**Calculated Poisson's ratio, mean nearest-neighbour distance and density of crystals that contain silicon**

The table lists the Poisson's ratio, mean nearest-neighbour distance and density of 11 crystals that contain silicon, calculated with CHGNet 0.3.0 in the chgnet package.

| crystal | Poisson's ratio | mean nearest-neighbour distance (Å) | density (g/cm³) |
|---|---|---|---|
| SiSn (zinc blende) | 0.422 | 2.623 | 4.39 |
| NbSi2 (P6_222) | 0.430 | 2.586 | 5.59 |
| Ni3Si (Cu3Au type) | 0.402 | 2.472 | 7.93 |
| NiSi (P4/mmm) | 0.389 | 2.460 | 6.47 |
| GeSiC2 (P-4m2) | 0.353 | 1.924 | 4.59 |
| Si3GeC4 (P-43m) | 0.369 | 1.910 | 3.92 |
| SiC (zinc blende) | 0.405 | 1.896 | 3.17 |
| TiZn3NiSiO8 (R3m) | 0.364 | 1.853 | 5.17 |
| WSiO4 (P-42_1m) | 0.343 | 1.831 | 7.56 |
| SiO2 (P4_2/mnm) | 0.209 | 1.779 | 4.14 |
| SiO2 (P3_121) | 0.172 | 1.624 | 2.41 |

Of the crystals in the table, NbSi2 has the highest Poisson's ratio, 0.430, and SiO2 (P3_121) the lowest Poisson's ratio, 0.172. A larger mean nearest-neighbour distance is, for the most part, accompanied by a higher Poisson's ratio. Compare NiSi and SiC: the first has the larger mean nearest-neighbour distance, 2.460 Å against 1.896 Å, but its Poisson's ratio is lower, 0.389 against 0.405.